# Calculated minimum direct gaps of crystals that contain phosphorus

The values in this table come from mBJ calculations in VASP 6.6.1 and cover the minimum direct gaps of 10 crystals that contain phosphorus. The crystal structures come from a prior relaxation with PBE. We take the mean atomic mass from the formula, not from the calculations.

```
crystal	structure	minimum direct gap (eV)	mean atomic mass (u)
AlPO4	P3_121	8.6	20.3
AlGa2P3	P3m1	2.8	43.2
Al4As3P	Amm2	2.2	45.5
AlInP2	P-4m2	2.5	50.9
Sr4P2O	I4/mmm	2.0	61.2
Ga2AsP	R3m	1.7	61.3
Ga3As2P	I-4m2	1.7	65.0
K2Zn3P2I2	Ima2	3.4	65.6
GaIn3P4	Pm	1.5	67.3
In2AsP	R3m	0.8	83.9
```

Crystals with a higher mean atomic mass mostly have a smaller minimum direct gap. The tendency does not hold between K2Zn3P2I2 and Al4As3P: the mean atomic mass is 65.6 u for K2Zn3P2I2 and 45.5 u for Al4As3P, but the minimum direct gap is 3.4 eV for K2Zn3P2I2 and 2.2 eV for Al4As3P, so K2Zn3P2I2 has the larger minimum direct gap.

The minimum direct gap ranges from 0.8 eV for In2AsP to 8.6 eV for AlPO4. Among the 4 crystals that contain aluminium, the mean minimum direct gap is 4.0 eV, against 1.9 eV for all other entries.